This memo covers 13 point defects in crystals that contain carbon. Their distance to the site's neighbours and change in volume per atom were calculated with CP2K using LDA, and the results are tabulated below.

```
crystal	crystal structure	defect	mean distance to neighbours (Å)	change in volume (%)
Si3Ge2C	P3m1	12.5% P	2.269	-1.74
SiC	P6_3mc	B-doped, cell of 32 atoms	1.929	1.38
Si4Ge3C	R3m	P-doped, cell of 32 atoms	1.830	-0.45
YCI	C2/m	25% Sc	2.443	-2.95
Al4CO4	Cmc2_1	12.5% Pb	2.248	5.19
HgCN2	P2_1/c	Zn-doped, cell of 32 atoms	1.964	-1.88
Si8GeC7	Pm	14.3% B	1.986	2.50
C	R-3m	6.25% B	1.464	2.50
CrMoC2	P6_3/mmc	12.5% Co	2.052	-0.22
SnC	P6_3mc	25% N	2.154	1.38
Si5C	P-6m2	Sn-doped, cell of 36 atoms	2.445	1.61
SnC7	P-43m	Al-doped, cell of 32 atoms	1.807	-2.96
B13C2	R-3m	1.92% N	1.758	-0.78
```

Comparing change in volume per atom with distance to the site's neighbours across the table shows no obvious pattern. The change in volume per atom ranges from -2.96 % for Al-doped SnC7 to 5.19 % for Al4CO4 with 12.5% Pb.